Calculated band gap, density and density of states near the Fermi level of crystals that contain selenium

The table below lists the band gap, density and density of states near the Fermi level of 9 crystals that contain selenium, calculated at the HSE06 level with the unnamed plane-wave code.

```
crystal  structure  band gap (eV)  density (g/cm³)  DOS within 0.2 eV of the Fermi level (states/eV per atom)
SnSe     CsCl type            0.0            6.842                                                      0.436
ZrSe       WC type            0.0            7.160                                                      0.072
Hf5Se4        I4/m            0.0           10.515                                                      0.307
VSe        WC type            0.0            7.270                                                      0.607
GeSe     CsCl type            0.0            6.220                                                      0.477
Nb5Se4        I4/m            0.0            7.751                                                      0.382
PdTeSe        P3m1            0.0            7.905                                                      0.304
CdSnSe2     P4/mmm            0.0            6.471                                                      0.161
PbSe     CsCl type            0.0            9.010                                                      0.229
```

The density ranges from 6.220 g/cm³ for GeSe to 10.515 g/cm³ for Hf5Se4. The density of states near the Fermi level does not follow the density in any evident way across this set. The density of ZrSe (7.160 g/cm³) is close to that of VSe (7.270 g/cm³), yet the two differ markedly in density of states near the Fermi level, with 0.072 states/eV per atom against 0.607 states/eV per atom.